## Crystals of space group P3m1 that contain tin: band gap, lattice parameter a and formation energy

This table reports calculated band gap, lattice parameter a and formation energy for 7 crystals of space group P3m1 that contain tin. The calculations were made with rVV10 in Quantum ESPRESSO. The mean atomic mass is fixed by the formula of each crystal and is therefore not a calculated result.

| crystal | band gap (eV) | a (Å) | mean atomic mass (u) | formation energy (eV/atom) |
|---|---|---|---|---|
| SiSn3 | 0.0 | 4.483 | 96.1 | 0.1381 |
| ScSn2SbTe5 | 0.3 | 4.392 | 115.8 | -0.4752 |
| ScGeSnSbTe5 | 0.4 | 4.339 | 110.7 | -0.4321 |
| ScSn2SbSe5 | 0.4 | 4.124 | 88.8 | -0.7165 |
| ScGeSnSbSe5 | 0.5 | 4.072 | 83.7 | -0.6745 |
| Sn2TeSeS2 | 0.0 | 3.874 | 84.7 | -0.1600 |
| Sn2SeS3 | 0.7 | 3.780 | 68.8 | -0.4430 |

At 4.483 Å, the lattice parameter a of SiSn3 is the largest in the set. The smallest lattice parameter a belongs to Sn2SeS3, with 3.780 Å. A higher mean atomic mass usually goes together with a larger lattice parameter a in this table.

Compared with SiSn3, ScSn2SbTe5 has a higher mean atomic mass, 115.8 u against 96.1 u. Its lattice parameter a, however, is smaller: 4.392 Å for ScSn2SbTe5 and 4.483 Å for SiSn3. The 4 crystals that contain selenium have a mean lattice parameter a of 3.962 Å, and the others one of 4.405 Å.

These calculations say nothing about whether every crystal listed can be made, and some exist only on paper.